# Computed bulk modulus and estimated Vickers hardness for crystals of space group P-43m

Here we summarize PBEsol calculations in VASP of the bulk modulus and estimated Vickers hardness for 10 crystals of space group P-43m.

| crystal | bulk modulus (GPa) | estimated Vickers hardness (GPa) |
|---|---|---|
| In4P3N | 77.5 | 4.9 |
| Al3InP4 | 81.6 | 6.3 |
| Si5Sn3 | 68.1 | 6.3 |
| Al4As3N | 90.4 | 6.9 |
| Al3BAs4 | 83.0 | 7.3 |
| Ga4P3N | 99.3 | 8.7 |
| GaIn3N4 | 145.6 | 9.4 |
| Ga4PN3 | 146.6 | 12.3 |
| Ga3InN4 | 171.4 | 13.2 |
| B4As3N | 169.3 | 22.4 |

The bulk modulus spans from 68.1 GPa for Si5Sn3 to 171.4 GPa for Ga3InN4. As a rule, the bulk modulus is higher where the estimated Vickers hardness is higher, with some exceptions. The trend does not hold for Si5Sn3 and In4P3N. With 6.3 GPa against 4.9 GPa, Si5Sn3 has the higher estimated Vickers hardness, and still its bulk modulus, at 68.1 GPa, is lower than that of In4P3N, at 77.5 GPa.